The table lists mean nearest-neighbour distance, electronic permittivity, static permittivity and minimum optical phonon frequency for 8 crystals of two elements. All values were calculated with PBEsol in the unnamed code.

| crystal | mean nearest-neighbour distance (Å) | electronic relative permittivity | static relative permittivity | min. optical phonon at Γ (cm⁻¹) |
|---|---|---|---|---|
| ZrO2 (P4_2/mnm) | 2.097 | 5.145 | 37 | 112.1 |
| Ge3N4 (Fd-3m) | 1.925 | 6.935 | 16 | 149.0 |
| MgS (NiAs type) | 2.596 | 5.571 | 14 | 173.3 |
| CdP2 (Pna2_1) | 2.291 | 10.032 | 12 | 56.2 |
| AlAs (wurtzite) | 2.455 | 9.504 | 12 | 67.1 |
| AlSe (Pnnm) | 2.435 | 7.006 | 10 | 51.8 |
| Si3N4 (P6_3/m) | 1.736 | 4.317 | 8 | 174.0 |
| Li2O (antifluorite) | 1.983 | 2.945 | 7 | 443.5 |

The minimum optical phonon frequency spans from 51.8 cm⁻¹ for AlSe to 443.5 cm⁻¹ for Li2O. The trend is negative. A higher electronic permittivity usually comes with a lower minimum optical phonon frequency. Not every pair fits. For Ge3N4, the electronic permittivity is 6.935, higher than the 5.145 of ZrO2. Its minimum optical phonon frequency of 149.0 cm⁻¹ is higher than the 112.1 cm⁻¹ of ZrO2.